Table of Fermi velocities for crystals of space group Cmcm

The values of Fermi velocities shown here for 14 crystals of space group Cmcm come from LDA calculations carried out in FLEUR. The geometries used here come from an earlier relaxation with PBEsol. The mean atomic mass depends only on the formula, so it is not an outcome of the calculations.

```
crystal,mean atomic mass (u),mean Fermi velocity (×10⁵ m/s)
HfPt,186.8,4.6
BaPb,172.3,3.9
LaAu,167.9,4.4
CePt,167.6,1.3
SrPb,147.4,4.5
HfAl,102.7,4.6
BaSi,82.7,3.3
ZrNi,75.0,3.1
Ni,58.7,2.2
SrSi,57.9,3.8
ScSi,36.5,4.2
NiB,34.8,4.8
CaSi,34.1,3.7
FeB,33.3,2.4
```

NiB has the highest Fermi velocity in the table, at 4.8 ×10⁵ m/s, while CePt has the lowest Fermi velocity, at 1.3 ×10⁵ m/s. Set against each other, the mean atomic mass and the Fermi velocity of these crystals show no clear connection. The series CaSi 3.7 ×10⁵ m/s, SrSi 3.8 ×10⁵ m/s, BaSi 3.3 ×10⁵ m/s changes a single element down a group, but the Fermi velocity does not move in one direction along it. The mean atomic mass of Ni and of SrSi is nearly identical, at 58.7 u and 57.9 u, yet the Fermi velocity is 2.2 ×10⁵ m/s for Ni and 3.8 ×10⁵ m/s for SrSi.